The table covers 8 films that contain tin. Their electron affinity, ionisation energy and band gap were not measured but calculated, using PBEsol as implemented in PySCF. All crystal structures came from an earlier relaxation with PBE.

\begin{tabular}{lrrrrr}
\hline
crystal & crystal structure & film & electron affinity (eV) & ionisation energy (eV) & band gap (eV) \\
\hline
Si3Sn(11-20) & R3m & 6.1 Å, H-capped & 3.3 & 4.702 & 1.4 \\
Sn2Pb3Se3S2(11-20) & R-3m & 4.3 Å & 3.4 & 4.817 & 1.4 \\
SnPb2TeS2(11-20) & P3m1 & 4.3 Å & 3.2 & 4.533 & 1.3 \\
SnS(010) & Pnma & 4.0 Å & 4.0 & 5.176 & 1.2 \\
BaAg2SnSe4(001) & I222 & 8.6 Å & 4.3 & 5.200 & 0.9 \\
TiSnS4(110) & Imma & 10.2 Å & 5.4 & 6.199 & 0.8 \\
SiSn(10-10) & wurtzite & 11.1 Å, H-capped & 3.6 & 4.306 & 0.8 \\
GeSn2Te2Se(11-20) & P3m1 & 8.7 Å & 4.1 & 4.748 & 0.7 \\
\hline
\end{tabular}

In most pairs of crystals, the one with the larger band gap had the smaller electron affinity. An example that did not follow was Sn2Pb3Se3S2(11-20) against SnPb2TeS2(11-20). The band gap was 1.4 eV for Sn2Pb3Se3S2(11-20) and 1.3 eV for SnPb2TeS2(11-20), yet the electron affinity of Sn2Pb3Se3S2(11-20) (3.4 eV) was larger than that of SnPb2TeS2(11-20) (3.2 eV).